This page collects calculated band gap and mean nearest-neighbour distance for 7 crystals that contain cadmium. The calculations used PBEsol as implemented in VASP.

```
crystal    structure  band gap (eV)  mean nearest-neighbour distance (Å)
ScCdCuO3        P3m1            0.0                               2.1610
Zn8Cd3Ag5      Pm-3m            0.0                               2.7124
CdHgTeSe        P3m1            0.0                               2.6983
Cd3SeS2        P-3m1            0.0                               2.7291
Cd4SeS3           Cm            0.9                               2.5396
MgCd5S6           Cm            1.3                               2.4913
SrCdAs2O7        P-1            2.5                               1.8277
```

The largest mean nearest-neighbour distance in the table belongs to Cd3SeS2 (2.7291 Å), the smallest to SrCdAs2O7 (1.8277 Å). Crystals with a larger band gap mostly have a smaller mean nearest-neighbour distance. Cd4SeS3 and ScCdCuO3 break the pattern. Cd4SeS3 has the larger band gap, 0.9 eV to 0.0 eV, but its mean nearest-neighbour distance is larger, 2.5396 Å to 2.1610 Å.

PBEsol tends to give band gaps below the measured values. Whether all of these crystals can actually be made is not settled by calculations like these. Some exist only on paper.